# Films that contain fluorine: calculated ionisation energy and net spin moment per atom

The table lists the ionisation energy and net spin moment per atom of 9 films that contain fluorine, calculated with PBEsol in GPAW 26.7.0.

```
crystal         crystal structure    film  ionisation energy (eV)  net moment per atom (μB)
TiInF4(110)                 P-43m   7.2 Å                   3.011                      0.17
FeF2(001)                  rutile   5.6 Å                   4.445                      1.33
Cs2NaFeF6(110)              Fm-3m  12.3 Å                   5.695                      0.50
CdCoF4(010)                  Cmmm   6.9 Å                   5.412                      0.50
NaMoF6(001)                 Fm-3m   4.2 Å                   5.244                      0.12
Na2CuF4(010)               P2_1/c  13.8 Å                   5.249                      0.14
MgCoF4(010)                  Cmmm   6.6 Å                   5.338                      0.50
AlFeF5(100)                  Immm   3.6 Å                   5.146                      0.57
CrF3(10-10)                  R-3c   5.7 Å                   6.261                      0.75
```

The net spin moment per atom and the ionisation energy do not appear to be related in any consistent way here. Crystals that contain iron, of which there are 3, have a mean net spin moment per atom of 0.80 μB. The rest average 0.36 μB.